What follows is a table of band gaps for 10 crystals that contain lithium, computed with VASP at the G0W0@PBE level. The calculations start from crystal structures that had previously been relaxed with PBEsol. The column with the mean atomic mass is taken from the formula of each crystal rather than from the calculations.

| crystal | structure | band gap (eV) | mean atomic mass (u) |
|---|---|---|---|
| LiGaSe2 | P-4m2 | 2.478 | 59 |
| Li2ScInO4 | P-3m1 | 3.852 | 30 |
| Li2Te | antifluorite | 3.620 | 47 |
| Li2NbAgS4 | P-42m | 3.847 | 43 |
| CsLiS | P6_3/mmc | 3.921 | 57 |
| KLiTa2O6 | Pmm2 | 3.517 | 50 |
| NaLiTa2O6 | R3 | 4.802 | 49 |
| RbNaLi2Se4 | P-6m2 | 1.660 | 55 |
| SrLiP | P-62m | 2.170 | 42 |
| LiVCu2S4 | P-42m | 2.244 | 39 |

The band gap is largest for NaLiTa2O6, with 4.802 eV, and smallest for RbNaLi2Se4, with 1.660 eV. In this table, the band gap and the mean atomic mass show no clear relation to each other. For the 3 crystals that contain oxygen, the mean band gap comes to 4.057 eV, against 2.849 eV for the other entries. Li2ScInO4 and Li2NbAgS4 have nearly the same band gap, 3.852 eV and 3.847 eV, but clearly different mean atomic masses, 30 u and 43 u.